## Results of a calculation of distance to the site's neighbours, substitution energy and change in volume per atom for point defects in crystals that contain vanadium

The following table gives calculated values of distance to the site's neighbours, substitution energy and change in volume per atom for 8 point defects in crystals that contain vanadium. The calculations were carried out in SevenNet at the SevenNet-0 level.

\begin{tabular}{lrrrrr}
\hline
crystal & crystal structure & defect & mean distance to neighbours (Å) & substitution energy (eV) & change in volume (\%) \\
\hline
TaV2 & cubic Laves & Ti-doped, cell of 24 atoms & 2.9813 & 0.30 & -0.2 \\
V6FeNi & Pm-3 & Mn-doped, cell of 32 atoms & 2.5974 & 0.03 & -0.2 \\
ZrV2 & cubic Laves & Co-doped, cell of 24 atoms & 2.5730 & -1.17 & -0.9 \\
VCu3Se4 & P-43m & Zn-doped, cell of 32 atoms & 2.4872 & -0.49 & 0.9 \\
VB2 & P6/mmm & Ti-doped, cell of 24 atoms & 2.3354 & -1.04 & 0.7 \\
VWN2 & Imm2 & Mn-doped, cell of 32 atoms & 2.1980 & 1.36 & 0.1 \\
V2CN & P4/mmm & W-doped, cell of 32 atoms & 2.1115 & 1.10 & 2.2 \\
VSi3C4 & P3m1 & B-doped, cell of 32 atoms & 1.9999 & 1.45 & 1.6 \\
\hline
\end{tabular}

At the upper end of the distance to the site's neighbours values stands Ti-doped TaV2 with 2.9813 Å, and at the lower end stands B-doped VSi3C4 with 1.9999 Å. Crystals with a larger change in volume per atom tend to have a smaller distance to the site's neighbours, although the trend is not strict. An exception to the trend appears when Zn-doped VCu3Se4 is compared with Mn-doped VWN2. The change in volume per atom of Zn-doped VCu3Se4, 0.9 %, is larger than that of Mn-doped VWN2, 0.1 %, and still its distance to the site's neighbours is larger, 2.4872 Å against 2.1980 Å.

The defects carry no charge, and their energies assume that atoms are exchanged with the pure elements.